Results for crystals of two elements, maximum zone-centre phonon frequency without LO shift, transverse speed of sound and elastic constant C13

The table lists maximum zone-centre phonon frequency without LO shift, transverse speed of sound and elastic constant C13 for 12 crystals of two elements, all calculated with MACE-MPA-0 in MACE.

```
crystal,structure,"max. phonon at Γ, no LO shift (cm⁻¹)",transverse speed of sound (km/s),C13 (GPa)
Al3Co2,P-3m1,346.09,4.014,78
Si7Sn5,P3m1,392.52,2.530,39
Al3Ag,P4/mmm,250.80,2.118,69
GaPb2,I4/mmm,100.23,0.887,39
InAs,wurtzite,206.07,2.049,29
Co7Si4,P-6m2,414.41,3.259,132
Ti2In,P6_3/mmc,233.15,3.029,49
Mn3Co5,P3m1,201.84,3.008,89
Co4Pd,I4/mmm,217.44,3.122,162
Bi5Sb3,R3m,130.36,1.142,27
Th2Pd,I4/mcm,123.74,1.473,59
ZnO,wurtzite,503.92,2.715,94
```

- There is a general tendency for a higher maximum zone-centre phonon frequency without LO shift to come with a higher transverse speed of sound.
- Compared with Co4Pd, Si7Sn5 has a higher maximum zone-centre phonon frequency without LO shift, 392.52 cm⁻¹ against 217.44 cm⁻¹, and nevertheless a lower transverse speed of sound, 2.530 km/s against 3.122 km/s.
- ZnO has the highest maximum zone-centre phonon frequency without LO shift of the set, 503.92 cm⁻¹, while the lowest maximum zone-centre phonon frequency without LO shift is that of GaPb2, 100.23 cm⁻¹.